## Volume per atom and density computed for crystals that contain sulfur

Calculated volume per atom and density of 6 crystals that contain sulfur (rVV10, the unnamed code).

```
crystal   structure  volume per atom (Å³)  density (g/cm³)
ZrSeS          P2/m                 24.63            4.545
BiSbSe2S       P2/m                 27.99            6.178
VPtSnS6          Cm                 20.42            5.034
Bi8S9          R-3m                 27.88            6.869
TiS2       P6_3/mmc                 19.66            3.153
HgPbS2        P-6m2                 33.00            5.937
```

Crystals with a higher density mostly have a larger volume per atom. Bi8S9 is an exception: its density is higher than that of HgPbS2 (6.869 g/cm³ against 5.937 g/cm³), yet its volume per atom is smaller (27.88 Å³ against 33.00 Å³).

Densities are obtained as mean atomic mass (u) divided by volume per atom (Å³), times 1.6605 for g/cm³. The highest density belongs to Bi8S9, at 6.869 g/cm³. The lowest density belongs to TiS2, at 3.153 g/cm³.